For 10 crystals that contain selenium, the following table gives the band gap, density and mean nearest-neighbour distance. All values were calculated with PBEsol, using GPAW.

\begin{tabular}{lrrr}
\hline
crystal & band gap (eV) & density (g/cm³) & mean nearest-neighbour distance (Å) \\
\hline
ZnIn2Se4 (spinel) & 0.19 & 5.93 & 2.55 \\
ZnIn2Se2S2 (Cmm2) & 0.98 & 4.94 & 2.41 \\
NiSe (R3m) & 0.00 & 7.46 & 2.34 \\
Mn2SeS (R-3m) & 0.22 & 5.35 & 2.54 \\
Mg2SeS (Pmmn) & 1.91 & 3.53 & 2.61 \\
Sn2SeS (P4/mmm) & 0.00 & 5.79 & 2.92 \\
GaCuSe2 (I-42d) & 0.15 & 5.57 & 2.40 \\
GaCuHg2Se3S (P1) & 0.00 & 6.88 & 2.40 \\
CdCuAgGeSe4 (I-4) & 0.00 & 5.78 & 2.44 \\
PtSe2 (Pa-3) & 0.00 & 10.12 & 2.53 \\
\hline
\end{tabular}

The mean band gap is 0.62 eV for the 5 crystals that contain sulfur and 0.07 eV for the rest of the table. There is a tendency for density and band gap to run in opposite directions: a higher density generally comes with a smaller band gap. An exception is ZnIn2Se4: its density is higher than that of CdCuAgGeSe4 (5.93 g/cm³ against 5.78 g/cm³), yet its band gap is larger (0.19 eV against 0.00 eV).